Crystals that contain nitrogen: calculated elastic constant C44 and elastic constant C11

The elastic constant C44 and elastic constant C11 of 6 crystals that contain nitrogen have been calculated with MACE-MPA-0, using MACE. The results are collected in the following table.

```
crystal   structure  C44 (GPa)  C11 (GPa)
ZrWN2         P-3m1     115.00        396
GaFe3N        Pm-3m      70.04        274
RbScCuN2      P-4m2       6.12         81
AlWN2          P3m1      71.83        346
Fe4Co4CN     P4/mmm      94.09        371
ZrHfAlN3       P3m1     103.06        378
```

The elastic constant C11 ranges from 81 GPa for RbScCuN2 to 396 GPa for ZrWN2. The order by elastic constant C11 and the order by elastic constant C44 are identical, without exception.